For 14 crystals that contain lanthanum, the table gives the volume per atom and minimum direct gap as calculated with PBEsol in VASP 6.6.1.

<table>
<tr><th>crystal</th><th>volume per atom (Å³)</th><th>minimum direct gap (eV)</th></tr>
<tr><td>Sr2LaTaO6 (R-3)</td><td>15.040</td><td>3.90</td></tr>
<tr><td>LaY2AlO6 (Pmn2_1)</td><td>13.666</td><td>3.80</td></tr>
<tr><td>LaGaO3 (I4/mcm)</td><td>11.644</td><td>3.65</td></tr>
<tr><td>Ca2LaTaO6 (C2/m)</td><td>14.102</td><td>3.59</td></tr>
<tr><td>La5ScO9 (P3m1)</td><td>15.127</td><td>3.25</td></tr>
<tr><td>LaAl2BiO6 (Imm2)</td><td>10.796</td><td>3.23</td></tr>
<tr><td>La3NbO7 (Pnma)</td><td>14.765</td><td>2.98</td></tr>
<tr><td>Li2La2Ti3O10 (I4/mmm)</td><td>11.361</td><td>2.20</td></tr>
<tr><td>La2S2O (Pnma)</td><td>22.225</td><td>1.98</td></tr>
<tr><td>La2ZnSnO6 (Fm-3m)</td><td>12.779</td><td>1.96</td></tr>
<tr><td>LaIn2PO6 (P-3m1)</td><td>14.079</td><td>1.92</td></tr>
<tr><td>LaScS3 (Pnma)</td><td>21.985</td><td>1.58</td></tr>
<tr><td>LaLuO3 (cubic perovskite)</td><td>14.806</td><td>1.41</td></tr>
<tr><td>LaCrO3 (R-3c)</td><td>11.366</td><td>1.35</td></tr>
</table>

With 3.90 eV, Sr2LaTaO6 tops the table in minimum direct gap, and LaCrO3 comes last with 1.35 eV. No consistent trend links the minimum direct gap to the volume per atom among the crystals listed. The volume per atom separates La2S2O (22.225 Å³) clearly from La2ZnSnO6 (12.779 Å³), even though their values of minimum direct gap are nearly equal at 1.98 eV and 1.96 eV.